The following entries cover 12 crystals with the spinel structure that contain oxygen. Their maximum atomic spin moments are calculated values, obtained with LDA in SIESTA. Structural relaxation had been carried out earlier with PBEsol. The mean atomic mass requires no calculation beyond the formula itself.

\begin{tabular}{lrr}
\hline
crystal & mean atomic mass (u) & max. spin moment of an atom (μB) \\
\hline
CuRh2O4 & 48 & 0.000 \\
Ga2CuO4 & 38 & 0.542 \\
CdNi2O4 & 42 & 0.644 \\
ZnNi2O4 & 35 & 0.708 \\
LiV2O4 & 25 & 0.987 \\
Fe2CoO4 & 34 & 2.102 \\
LiCr2O4 & 25 & 2.345 \\
Cr2CuO4 & 33 & 2.503 \\
Cr2NiO4 & 32 & 2.567 \\
Cr2CoO4 & 32 & 2.649 \\
Cr2FeO4 & 32 & 3.379 \\
MnCr2O4 & 32 & 4.238 \\
\hline
\end{tabular}

In this table the largest maximum atomic spin moment belongs to MnCr2O4 (4.238 μB) and the smallest to CuRh2O4 (0.000 μB). A higher mean atomic mass generally goes with a smaller maximum atomic spin moment in this table, with some exceptions. One exception is Cr2CuO4: its mean atomic mass of 33 u is higher than the 25 u of LiV2O4, but its maximum atomic spin moment, 2.503 μB, is larger than that of LiV2O4, 0.987 μB. Another exception concerns Cr2CoO4 and LiCr2O4. Of the two, Cr2CoO4 has the higher mean atomic mass, 32 u as opposed to 25 u, whereas its maximum atomic spin moment is larger: 2.649 μB for Cr2CoO4 and 2.345 μB for LiCr2O4. Splitting the table gives a mean maximum atomic spin moment of 2.947 μB for the 6 crystals that contain chromium and of 0.831 μB for all others.